For 13 crystals of three elements, minimum direct gaps were calculated with r2SCAN in Quantum ESPRESSO and are tabulated below. Relaxation of the structures was done earlier with PBE. The mean atomic mass is taken from the formula rather than computed.

```
crystal,minimum direct gap (eV),mean atomic mass (u)
Na2LiF3 (P-3m1),7.474,18
YAlO3 (R-3c),5.730,33
Cs3BrCl2 (P-3m1),5.347,92
Cs2BrCl (P4mm),5.034,95
ZrHf3O8 (P1),4.284,63
NaHO (P4/nmm),3.384,13
BaTiO3 (P4mm),2.870,47
NaNbO3 (cubic perovskite),2.853,33
Rb2PdCl4 (P4/mmm),1.839,60
NbCuO3 (R-3),1.469,41
MgZn5O6 (P3m1),1.453,37
NaCoO2 (R-3m),1.425,28
YScN2 (P4/mmm),0.452,40
```

Here the minimum direct gap and the mean atomic mass are not clearly related. With 7.474 eV, Na2LiF3 tops the table in minimum direct gap. At the bottom is YScN2, with 0.452 eV.